The table below lists the electron affinity, mean nearest-neighbour distance and surface energy of 9 films with (111) faces, all calculated with PBEsol in VASP.

| crystal | crystal structure | film | electron affinity (eV) | mean nearest-neighbour distance (Å) | surface energy (J/m²) |
|---|---|---|---|---|---|
| Cu2O(111) | Pn-3m | 4.9 Å | 4.45 | 1.8239 | 0.91 |
| Cs2SnBr6(111) | Fm-3m | 18.7 Å | 4.81 | 2.8780 | 0.07 |
| Rb2Se(111) | antifluorite | 9.2 Å | 1.31 | 3.4412 | 0.15 |
| Mg2Sn(111) | antifluorite | 3.9 Å | 3.33 | 2.8596 | 0.57 |
| Li2Se(111) | antifluorite | 13.7 Å | 1.44 | 2.5532 | 0.33 |
| Li2O(111) | antifluorite | 10.6 Å | 0.93 | 1.9821 | 0.60 |
| K2S(111) | antifluorite | 12.7 Å | 1.10 | 3.1740 | 0.19 |
| Mg2Si(111) | antifluorite | 11.0 Å | 2.89 | 2.7014 | 0.67 |
| CeO2(111) | fluorite | 9.3 Å | 4.39 | 2.3126 | 0.80 |

Crystals with a larger mean nearest-neighbour distance mostly had a lower surface energy. One case ran the other way: Rb2Se(111), with the larger mean nearest-neighbour distance (3.4412 Å against 2.8780 Å for Cs2SnBr6(111)), had a surface energy of 0.15 J/m², higher than the 0.07 J/m² of Cs2SnBr6(111). For the 3 crystals that contain oxygen, the mean surface energy came to 0.77 J/m². For the remaining crystals it came to 0.33 J/m².